## Films with (010) faces: electron affinity, minimum direct gap and ionisation energy

Calculations with PBE in CP2K provided the electron affinity, minimum direct gap and ionisation energy of 10 films with (010) faces, which are summarized in the table below. The crystal structures used here had been relaxed beforehand with PBEsol.

```
crystal	crystal structure	film	electron affinity (eV)	minimum direct gap (eV)	ionisation energy (eV)
AlInCu2O4(010)	C2/m	6.1 Å	4.244	0.384	4.63
Si2Ge3Sn(010)	Imm2	18.2 Å, H-capped	3.664	0.574	4.22
AlIn2N3(010)	Imm2	15.2 Å	4.463	0.729	5.09
AlGa2As3(010)	Imm2	6.0 Å	4.943	0.763	5.19
Ga2AsN(010)	Cm	5.3 Å	4.096	1.406	5.30
Al2GaAsP2(010)	Imm2	17.6 Å	4.402	1.597	5.36
AlAuAsBr(010)	Cc	18.2 Å	3.578	1.695	5.27
SiGeO4(010)	P2_1/c	6.5 Å	5.620	3.009	8.63
KHS(010)	P2_1/m	9.7 Å	1.756	3.129	4.88
YNbO4(010)	C2/c	10.9 Å	3.591	3.482	7.05
```

The ionisation energy and the minimum direct gap tend to rise together: a higher ionisation energy usually comes with a larger minimum direct gap. Against this trend, Ga2AsN(010) has a higher ionisation energy than KHS(010) (5.30 eV versus 4.88 eV), and still the minimum direct gap of Ga2AsN(010) is smaller: 1.406 eV against 3.129 eV. At the upper end of the ionisation energy column stands SiGeO4(010) with 8.63 eV. At the lower end stands Si2Ge3Sn(010) with 4.22 eV.